Below are 11 crystals of two elements. For each, the density and entropy at 298 K were calculated. The calculations used PBEsol in VASP.

| crystal | structure | density (g/cm³) | entropy at 298 K (J/(K·mol of atoms)) |
|---|---|---|---|
| NaPt2 | cubic Laves | 13.14 | 37.47 |
| NbP2 | C2/m | 5.50 | 20.85 |
| TiCu | Pnma | 6.63 | 33.09 |
| NiSe | NiAs type | 7.76 | 36.17 |
| YIn3 | Cu3Au type | 7.55 | 44.21 |
| GeO2 | rutile | 6.14 | 14.31 |
| AuF | I4_1/amd | 9.73 | 40.66 |
| V2Ga | I4/mmm | 7.05 | 27.04 |
| PtBi2 | Pa-3 | 13.40 | 46.54 |
| Zr3Al | Cu3Au type | 6.15 | 32.94 |
| NbMo | Cmmm | 9.64 | 29.23 |

Crystals with a higher entropy at 298 K mostly have a higher density as well. Check TiCu and NbMo for yourself. TiCu has the higher entropy at 298 K (33.09 J/(K·mol of atoms), against 29.23 J/(K·mol of atoms) for NbMo), yet its density (6.63 g/cm³) is lower than that of NbMo (9.64 g/cm³). In density, PtBi2 leads the table with 13.40 g/cm³. NbP2 comes last with 5.50 g/cm³.